Below are the calculated change in volume per atom and distance to the site's neighbours of 11 point defects in crystals that contain carbon. All values come from PET-OMat-S calculations in UPET 0.3.1.

| crystal | crystal structure | defect | change in volume (%) | mean distance to neighbours (Å) |
|---|---|---|---|---|
| SiGePbC | R3m | 25% P | 7.23 | 2.2245 |
| MgCO3 | R-3c | 12.5% B | 1.10 | 1.3774 |
| GeB12C2 | Cm | Zn-doped, cell of 30 atoms | 3.87 | 2.1824 |
| YC2 | Immm | Ca-doped, +1% biaxial strain in the (100) plane, cell of 24 atoms | 0.69 | 2.6840 |
| Si2GeC | R3m | 12.5% Sb | 8.40 | 2.4126 |
| Ta2AlC | P6_3/mmc | Zn-doped, cell of 32 atoms | 0.02 | 2.9893 |
| Al4C3 | R-3m | Mg-doped, cell of 28 atoms | 1.50 | 2.1310 |
| Nb4InC3 | P6_3/mmc | 16.7% Zn | -0.63 | 3.1031 |
| TiTaNbC3 | P3m1 | 3.7% P | 1.71 | 2.3913 |
| GeSn2C | P3m1 | Sb-doped, cell of 36 atoms | 1.74 | 2.7871 |
| MgCdC2O6 | R-3 | B-doped, cell of 40 atoms | 0.67 | 1.3815 |

A plot of the change in volume per atom against the distance to the site's neighbours would show no clear trend for this set. The largest distance to the site's neighbours belongs to Nb4InC3 with 16.7% Zn (3.1031 Å). The smallest belongs to MgCO3 with 12.5% B (1.3774 Å). Si2GeC with 12.5% Sb and TiTaNbC3 with 3.7% P have almost the same distance to the site's neighbours (2.4126 Å and 2.3913 Å) but clearly different change in volume per atom (8.40 % and 1.71 %).